## Volume per atom, density, effective hole mass and minimum direct gap of crystals of four elements

All of the numbers in the following table come from calculations with PBE+D3(BJ), run in VASP 6.6.1. They give the volume per atom, density, effective hole mass and minimum direct gap of 8 crystals of four elements.

```json
[
  {"crystal": "ScSbTe2Se", "structure": "P2_1/m", "volume per atom (Å³)": 28.8, "density (g/cm³)": 5.784, "hole mass (mₑ)": 0.4, "minimum direct gap (eV)": 0.718},
  {"crystal": "ZrHfSeS3", "structure": "Pm", "volume per atom (Å³)": 22.4, "density (g/cm³)": 5.497, "hole mass (mₑ)": 0.6, "minimum direct gap (eV)": 0.773},
  {"crystal": "CuSbP2Se6", "structure": "C2", "volume per atom (Å³)": 23.8, "density (g/cm³)": 5.038, "hole mass (mₑ)": 0.6, "minimum direct gap (eV)": 0.863},
  {"crystal": "MgPbBr2Cl2", "structure": "Cm", "volume per atom (Å³)": 28.5, "density (g/cm³)": 4.484, "hole mass (mₑ)": 1.1, "minimum direct gap (eV)": 3.694},
  {"crystal": "AlGa4In3S8", "structure": "P3m1", "volume per atom (Å³)": 23.1, "density (g/cm³)": 4.075, "hole mass (mₑ)": 0.4, "minimum direct gap (eV)": 1.233},
  {"crystal": "TiSb2H2O6", "structure": "P-3m1", "volume per atom (Å³)": 14.6, "density (g/cm³)": 4.039, "hole mass (mₑ)": 2.4, "minimum direct gap (eV)": 2.285},
  {"crystal": "ZrTiSeS5", "structure": "Pm", "volume per atom (Å³)": 19.6, "density (g/cm³)": 4.004, "hole mass (mₑ)": 0.6, "minimum direct gap (eV)": 0.653},
  {"crystal": "CaInH2N", "structure": "P-6m2", "volume per atom (Å³)": 19.4, "density (g/cm³)": 2.929, "hole mass (mₑ)": 1.8, "minimum direct gap (eV)": 0.605}
]
```

- As a rule of thumb for this table, a larger volume per atom mostly comes with a higher density, even if not every pair of crystals follows it.
- We should not expect the rule to hold for every pair. For MgPbBr2Cl2 and ZrHfSeS3, the volume per atom values are 28.5 Å³ and 22.4 Å³, so MgPbBr2Cl2 has the larger one, but the density values are 4.484 g/cm³ and 5.497 g/cm³, and the density of MgPbBr2Cl2 is lower.
- Throughout this example we use the fact that density is the mean atomic mass divided by the volume per atom. When the mass is in u and the volume in Å³, a factor of 1.6605 converts the result to g/cm³.
- ScSbTe2Se and MgPbBr2Cl2 are close in volume per atom, at 28.8 Å³ and 28.5 Å³, but they differ clearly in density, which is 5.784 g/cm³ for ScSbTe2Se and 4.484 g/cm³ for MgPbBr2Cl2.
- If we sort the table by volume per atom, ScSbTe2Se comes out on top with 28.8 Å³, and TiSb2H2O6 sits at the bottom with 14.6 Å³.